Calculated minimum direct gap and effective electron mass for 7 crystals of space group C2 (r2SCAN, GPAW). Before these runs the structures were relaxed with a different method, PBEsol. Unlike the other columns, the mean atomic mass follows from the formula alone.

| crystal | minimum direct gap (eV) | mean atomic mass (u) | electron mass (mₑ) |
|---|---|---|---|
| Si3CO8 | 6.696 | 18.69 | 0.516 |
| KInP2O7 | 4.749 | 29.81 | 0.586 |
| KInP2S7 | 2.508 | 40.03 | 1.291 |
| Ga3In2P5 | 1.822 | 59.37 | 0.113 |
| AlAgAs2P2 | 1.458 | 57.77 | 0.253 |
| Ga3In2N5 | 1.106 | 50.88 | 0.110 |
| Ga3In2As5 | 0.595 | 81.34 | 0.035 |

Where the effective electron mass is larger, the minimum direct gap tends to be larger as well. Compare KInP2S7 with Si3CO8: KInP2S7 has the larger effective electron mass (1.291 mₑ against 0.516 mₑ) but the smaller minimum direct gap (2.508 eV against 6.696 eV). Moving one element down its group gives Ga3In2N5 0.110 mₑ, Ga3In2P5 0.113 mₑ, Ga3In2As5 0.035 mₑ, with the effective electron mass changing direction along the way.